This entry covers 11 crystals of three elements. Their formation energy and effective hole mass come from PBEsol calculations run in the unnamed plane-wave code.

```
crystal           formation energy (eV/atom)  hole mass (mₑ)
Lu3AlO6 (R-3)                         -3.473            1.98
YTaO4 (P-4m2)                         -3.136            1.34
ZnSiO3 (Ibam)                         -2.278            1.63
GaBiO3 (R32)                          -1.415            1.14
Zn2Sn5O7 (C2/m)                       -1.118            0.23
Si3Ge3N8 (Pm)                         -0.675            1.29
Zn4TeSe3 (P-43m)                      -0.584            0.20
BaCaH4 (Pmn2_1)                       -0.544            1.07
ZnCd2Te3 (Cm)                         -0.378            0.15
Ga3In2N5 (C2)                         -0.319            0.20
MnCd3Te4 (Pmm2)                       -0.268            0.24
```

Of all the crystals listed, Lu3AlO6 comes out with the largest effective hole mass (1.98 mₑ), while ZnCd2Te3 has the smallest (0.15 mₑ). In general, where the effective hole mass is larger, the formation energy is lower, with some exceptions. MnCd3Te4 does not fit this tendency. Its effective hole mass is larger than that of Zn4TeSe3 (0.24 mₑ against 0.20 mₑ), yet its formation energy is higher (-0.268 eV/atom against -0.584 eV/atom). For the 3 crystals that contain tellurium, the mean effective hole mass is 0.20 mₑ, while the other crystals average 1.11 mₑ.